This table holds calculated net spin moment per atom, work function, surface energy and density of states near the Fermi level for 6 films with (010) faces. The method was PBEsol, run in Quantum ESPRESSO.

```
crystal        crystal structure   film  net moment per atom (μB)  work function (eV)  surface energy (J/m²)  DOS within 0.2 eV of the Fermi level (states/eV per atom)
CrFeAs2(010)              Pmc2_1  6.0 Å                     0.589                3.89                  1.989                                                       0.83
SrFeCuO3(010)               Amm2  5.9 Å                     0.610                3.76                  0.834                                                       0.43
V2CoSe4(010)                C2/m  5.0 Å                     0.143                4.99                  0.690                                                       0.58
NbVO4(010)                  Pmma  3.9 Å                     0.333                4.19                  0.471                                                       0.29
FeNiB2(010)                 Amm2  4.3 Å                     0.355                4.85                  3.369                                                       0.76
NiCuRu(010)                 Imm2  5.4 Å                     0.464                5.08                  2.487                                                       1.31
```

In most pairs of crystals, the one with the higher density of states near the Fermi level also has the higher surface energy. CrFeAs2(010) is an exception. Its density of states near the Fermi level is higher than that of FeNiB2(010), 0.83 states/eV per atom against 0.76 states/eV per atom. Yet its surface energy is lower, 1.989 J/m² against 3.369 J/m². The surface energy ranges from 0.471 J/m² for NbVO4(010) to 3.369 J/m² for FeNiB2(010).